Table of mean nearest-neighbour distance and density for crystals that contain hafnium

The table lists the mean nearest-neighbour distance and density of 12 crystals that contain hafnium. All values were calculated with PBE in GPAW.

```
crystal,structure,mean nearest-neighbour distance (Å),density (g/cm³)
HfTiSe4,P2_1/m,2.633,6.8
HfSiO4,P2_1/m,1.754,6.8
NaLi2HfCuSe4,P-42m,2.593,4.1
Hf7NbC4,R3m,2.235,11.8
HfCo2,cubic Laves,2.577,12.0
HfWC,Pnma,2.174,14.6
BaHf3O6,R3m,2.169,9.4
HfCo2MoSi2,Pmc2_1,2.399,9.2
Zr3HfS8,Pmmm,2.701,4.8
ZrHfTi2O8,I-4,1.908,6.3
HfTaV2N4,P3m1,2.139,10.7
HfNi2W,Pmmm,2.648,13.7
```

No clear tendency connects the density with the mean nearest-neighbour distance in these crystals. The largest value of the mean nearest-neighbour distance is 2.701 Å, for Zr3HfS8. The smallest is 1.754 Å, for HfSiO4.